Calculation record: band gap, volume per atom and density of crystals that contain calcium

Listed below are 15 crystals that contain calcium with their band gap, volume per atom and density, calculated in VASP at the AM05 level.

| crystal | structure | band gap (eV) | volume per atom (Å³) | density (g/cm³) |
|---|---|---|---|---|
| CaMgF4 | P4/mmm | 6.4 | 11.771 | 3.3 |
| Ca2TiSnO6 | P4/mmm | 1.7 | 12.284 | 4.6 |
| CaZrTiPbO6 | I-4 | 2.5 | 12.535 | 6.4 |
| Ca3MgF8 | Pm-3m | 6.6 | 12.608 | 3.3 |
| BaSrCa2Nb2O9 | P-3m1 | 3.1 | 15.845 | 4.4 |
| CaPd2Si2 | I4/mmm | 0.0 | 17.000 | 6.0 |
| CaIrSi3 | I4mm | 0.0 | 17.036 | 6.2 |
| CaGeN2 | R-3m | 0.8 | 17.637 | 3.3 |
| CaZn2Ga2 | P4/nmm | 0.0 | 18.480 | 5.6 |
| CaZn2Ge2 | P4/nmm | 0.0 | 18.889 | 5.6 |
| Ca3SbN | Pm-3m | 0.3 | 22.349 | 3.8 |
| Ca6SnBiN2 | Fm-3m | 0.0 | 22.893 | 4.3 |
| CaGe2 | R-3m | 0.0 | 23.644 | 4.3 |
| CaGa2 | R-3m | 0.0 | 23.788 | 4.2 |
| CaZn2Pb2 | P4/nmm | 0.0 | 25.217 | 7.7 |

CaZn2Pb2 shows the largest volume per atom in the table, 25.217 Å³. The smallest volume per atom, 11.771 Å³, belongs to CaMgF4. In most cases, a larger band gap goes with a smaller volume per atom. Ca3SbN and CaPd2Si2 depart from this tendency. The band gap of Ca3SbN is larger (0.3 eV against 0.0 eV), but its volume per atom is larger (22.349 Å³ against 17.000 Å³).